## Calculated change in volume per atom and distance to the site's neighbours of point defects in crystals that contain indium

This table lists 9 point defects in crystals that contain indium with their change in volume per atom and distance to the site's neighbours. All values were calculated with PET-OMat-S in UPET.

```
crystal     crystal structure                      defect  change in volume (%)  mean distance to neighbours (Å)
GaIn2Te3                P-3m1  Ge-doped, cell of 24 atoms                 0.030                             3.03
Ti2InN               P6_3/mmc                    12.5% Zn                -1.107                             3.02
Ti3In                P6_3/mmc  Zr-doped, cell of 24 atoms                 1.405                             3.00
InSb              zinc blende                    12.5% Hg                -0.705                             2.83
Ga3In4AsP6                 Cm  Si-doped, cell of 28 atoms                 0.568                             2.50
Ga2InAs3                 P3m1  Si-doped, cell of 24 atoms                -0.054                             2.46
GaIn3P4                    Cm  Ti-doped, cell of 32 atoms                -1.021                             2.42
GaInO3                    R-3                    12.5% Pb                 3.089                             2.24
Ba3In2O5F2             I4/mmm  Ti-doped, cell of 24 atoms                -2.369                             1.96
```

Between distance to the site's neighbours and change in volume per atom there is no evident trend across the listed crystals. The largest distance to the site's neighbours in the table belongs to Ge-doped GaIn2Te3, at 3.03 Å, and the smallest to Ti-doped Ba3In2O5F2, at 1.96 Å. With distance to the site's neighbours values of 3.02 Å and 3.00 Å, Ti2InN with 12.5% Zn and Zr-doped Ti3In are almost alike in this respect. Their change in volume per atom, however, differs clearly, at -1.107 % and 1.405 %.